**Films that contain indium: mean nearest-neighbour distance and band gap**

For 12 films that contain indium, the mean nearest-neighbour distance and band gap were calculated at the PBE level using Quantum ESPRESSO 7.5. The results are collected in the following table.

```
crystal,crystal structure,film,mean nearest-neighbour distance (Å),band gap (eV)
In4AsP2N(11-20),R3m,4.1 Å,2.371,1.50
AlIn3P4(010),Cm,8.3 Å,2.458,1.47
In2O3(0001),–,"10 Å, In at the surface",2.097,1.36
GaInAsP(010),Pmc2_1,7.2 Å,2.498,1.08
In5As2P3(11-20),R3m,8.6 Å,2.585,1.02
InN(001),rock salt,11.8 Å,2.336,0.00
K2InTl(110),F-43m,5.8 Å,3.202,0.00
In2BiSb(100),–,"10 Å, Sb at the surface",3.110,0.00
In2Ni(101),I4/mcm,10.5 Å,2.644,0.00
KIn4(100),I4/mmm,4.9 Å,3.135,0.00
InP(001),rock salt,8.3 Å,2.729,0.00
InAgSn(010),Cm,8.5 Å,2.891,0.00
```

- Reading down the mean nearest-neighbour distance column, the largest value is that of K2InTl(110), 3.202 Å, and the smallest value is that of In2O3(0001), 2.097 Å.
- Crystals with a larger mean nearest-neighbour distance tend to have a smaller band gap.
- Compare In5As2P3(11-20) and InN(001): the mean nearest-neighbour distance is 2.585 Å for In5As2P3(11-20) and 2.336 Å for InN(001), so In5As2P3(11-20) has the larger mean nearest-neighbour distance. Its band gap, however, is larger: 1.02 eV against 0.00 eV.
- In4AsP2N(11-20) and InN(001) have nearly the same mean nearest-neighbour distance, 2.371 Å and 2.336 Å, but clearly different band gaps: 1.50 eV and 0.00 eV.